Surface energy and mean nearest-neighbour distance across films with (11-20) faces

Each row is one of 16 films with (11-20) faces. The columns give surface energy and mean nearest-neighbour distance. Every value was calculated with r2SCAN, using VASP 6.6.1.

```
crystal           crystal structure    film  surface energy (J/m²)  mean nearest-neighbour distance (Å)
ZnHgSeS(11-20)                 P3m1   8.1 Å                   0.26                                2.373
AlAs(11-20)                wurtzite  18.0 Å                   0.79                                2.438
In2SbP(11-20)                  P3m1   8.9 Å                   0.39                                2.601
Sc3AlN4(11-20)                 R-3m   6.2 Å                   2.62                                2.000
Al2InAs3(11-20)                P3m1   4.1 Å                   0.58                                2.427
MgHgSe2(11-20)                  R3m   4.3 Å                   0.30                                2.526
ScGaN2(11-20)                  P3m1   5.0 Å                   1.61                                1.935
Hg2TeSe(11-20)                  R3m   6.9 Å                   0.17                                2.680
AlGa3InP5(11-20)                R3m   5.9 Å                   0.91                                2.354
CdZnS2(11-20)                   R3m   7.9 Å                   0.42                                2.339
Pb2TeS(11-20)                  R-3m   6.5 Å                   0.53                                2.929
LiMoC2(11-20)                  R-3m   6.1 Å                   0.97                                1.974
PdSe(11-20)               NiAs type   3.8 Å                   0.45                                2.482
MgGeSb2(11-20)                 P3m1   8.9 Å                   0.31                                2.634
InAlN2(11-20)                  P3m1   8.3 Å                   1.49                                1.943
Zn2BeSeS2(11-20)               P3m1   5.6 Å                   0.46                                2.197
```

The surface energy and the mean nearest-neighbour distance tend to move in opposite directions. Crystals with a higher surface energy mostly have a smaller mean nearest-neighbour distance. Compare Pb2TeS(11-20) with ZnHgSeS(11-20). The surface energy of Pb2TeS(11-20) is higher, at 0.53 J/m² against 0.26 J/m². The mean nearest-neighbour distance of Pb2TeS(11-20) is larger, at 2.929 Å against 2.373 Å. This breaks the trend. One more case is AlAs(11-20) against CdZnS2(11-20). For surface energy, AlAs(11-20) has 0.79 J/m² and CdZnS2(11-20) has 0.42 J/m². For mean nearest-neighbour distance, AlAs(11-20) has 2.438 Å and CdZnS2(11-20) has 2.339 Å. AlAs(11-20) thus combines the higher surface energy with the larger mean nearest-neighbour distance.